Calculated longitudinal speed of sound, shear modulus and Poisson's ratio for crystals that contain tin

For 13 crystals that contain tin, longitudinal speed of sound, shear modulus and Poisson's ratio were calculated with r2SCAN in VASP 6.6.1. The table sums up what came out.

```
crystal       structure  longitudinal speed of sound (km/s)  shear modulus (GPa)  Poisson's ratio
SnTe2             Fd-3m                                2.52                11.05           0.3028
KSnSb            P6_3mc                                3.23                14.87           0.2423
Sn3PbSe3S        P4/mmm                                3.88                30.66           0.2657
CdSn3S4           Pm-3m                                4.47                31.70           0.2868
TiSnO3             P4mm                                4.89                39.02           0.2832
SnSO               Imma                                4.99                41.59           0.2474
BeSnAs2           I-42d                                5.02                46.41           0.2227
Be2SiSnSbAs3         P1                                5.27                48.50           0.2174
Cd2SnO4          spinel                                5.42                41.05           0.3731
Ti3SnC            Pm-3m                                5.56                20.41           0.4382
Ca6SiSnN2         Fm-3m                                6.10                39.69           0.2289
Si5Ge2Sn           Amm2                                6.47                57.08           0.2144
SnO2             rutile                                7.03                99.57           0.2995
```

In most cases a higher longitudinal speed of sound goes along with a higher shear modulus. The trend breaks for Ti3SnC and SnSO. With 5.56 km/s against 4.99 km/s, the longitudinal speed of sound of Ti3SnC is higher, while its shear modulus of 20.41 GPa is lower than the 41.59 GPa of SnSO. The same kind of exception shows up for Ca6SiSnN2 and BeSnAs2. Although Ca6SiSnN2 has the higher longitudinal speed of sound of the two (6.10 km/s vs. 5.02 km/s), its shear modulus of 39.69 GPa is lower than the 46.41 GPa of BeSnAs2.